### Table: minimum direct gap and electron affinity of films that contain oxygen

Here you find 10 films that contain oxygen, each with its minimum direct gap and electron affinity. These numbers come from HSEsol calculations run in VASP 6.6.1. The structures used here come from an earlier relaxation with r2SCAN.

```
crystal           crystal structure    film  minimum direct gap (eV)  electron affinity (eV)
GeO2(0001)                   P3_221   9.5 Å                     5.49                   4.150
LiGaPb2O6(10-10)              P-31m   9.3 Å                     1.90                   5.788
Cu2O(111)                     Pn-3m  12.1 Å                     1.82                   3.873
TiGeO4(010)                    Cmmm  13.0 Å                     2.83                   6.111
TiO2(001)                      Pnma  13.6 Å                     4.23                   3.597
Y2O3(0001)                    P-3m1   5.8 Å                     5.56                   2.138
SrBiIO2(100)                   Cmcm   8.8 Å                     1.90                   4.389
BiVO4(110)                 I4_1/amd  10.3 Å                     3.78                   4.887
MgZnO2(001)                I4_1/amd   4.3 Å                     4.18                   2.814
Sc2HfGeO7(010)                   Cm  13.2 Å                     5.55                   2.257
```

The electron affinity is largest for TiGeO4(010) (6.111 eV) and smallest for Y2O3(0001) (2.138 eV). The electron affinity and the minimum direct gap tend to move in opposite directions: where the electron affinity is larger, the minimum direct gap is usually smaller. TiGeO4(010) and Cu2O(111) go against this tendency. With an electron affinity of 6.111 eV, TiGeO4(010) is above Cu2O(111) (3.873 eV), while the minimum direct gap of TiGeO4(010), 2.83 eV, is larger than that of Cu2O(111), 1.82 eV.